Calculated densities of states near the Fermi level of crystals that contain phosphorus

We ran PBEsol calculations in Quantum ESPRESSO on 12 crystals that contain phosphorus and collected their densities of states near the Fermi level in the table below. The atomic positions and cell shapes used here were obtained earlier with PBE. Unlike the other columns, the mean atomic mass is simply worked out from the formula.

```
crystal       structure  DOS within 0.2 eV of the Fermi level (states/eV per atom)  mean atomic mass (u)
Ir2P       antifluorite                                                      0.309                138.47
InPd5P           P4/mmm                                                      0.161                 96.84
TaNbP2             Imm2                                                      0.181                 83.95
CuPbP2            I-42d                                                      0.507                 83.17
Hf2ZnGeP4           I-4                                                      0.357                 77.36
TaNbMoP3             R3                                                      0.417                 77.12
InSb2P3           P-6m2                                                      0.372                 75.21
MoP            P6_3/mmc                                                      0.447                 63.46
LaCoPO           P4/nmm                                                      0.361                 61.20
Mo4BP2C           P-3m1                                                      0.685                 58.57
Cr2PdRuP4         P-3m1                                                      0.570                 54.42
ZrNiP2           P4/nmm                                                      0.427                 52.97
```

The highest density of states near the Fermi level belongs to Mo4BP2C, with 0.685 states/eV per atom, and the lowest density of states near the Fermi level to InPd5P, with 0.161 states/eV per atom. Crystals with a higher mean atomic mass tend to have a lower density of states near the Fermi level, though this is a tendency and not a strict rule. Take CuPbP2 (mean atomic mass 83.17 u, density of states near the Fermi level 0.507 states/eV per atom) and LaCoPO (mean atomic mass 61.20 u, density of states near the Fermi level 0.361 states/eV per atom). The first has the higher mean atomic mass, but its density of states near the Fermi level is higher, which goes against the trend.